### Calculated electron affinity and minimum direct gap for sheets that contain tellurium

Listed below are 12 sheets that contain tellurium together with their electron affinity and minimum direct gap, each obtained from a PBE calculation in GPAW 26.7.0.

| crystal | electron affinity (eV) | minimum direct gap (eV) |
|---|---|---|
| PtTeS | 4.36 | 0.54 |
| Ge4Te3Se | 3.44 | 0.94 |
| ScSb3Te6 | 4.42 | 1.11 |
| Pt2SnTe6 | 4.34 | 0.71 |
| Sc2SnTe4 | 4.52 | 1.01 |
| Bi2As4Te3Se6 | 4.83 | 0.75 |
| Pb2TeSe | 3.43 | 1.09 |
| Ga2In2Te2SeS | 4.28 | 1.59 |
| InCuTe2 | 4.03 | 0.66 |
| Y2Te2S | 4.96 | 1.38 |
| AlInCdTe4 | 4.31 | 0.30 |
| Sn4Te3Se | 3.45 | 0.76 |

Within this set, knowing the minimum direct gap of a crystal says little about its electron affinity.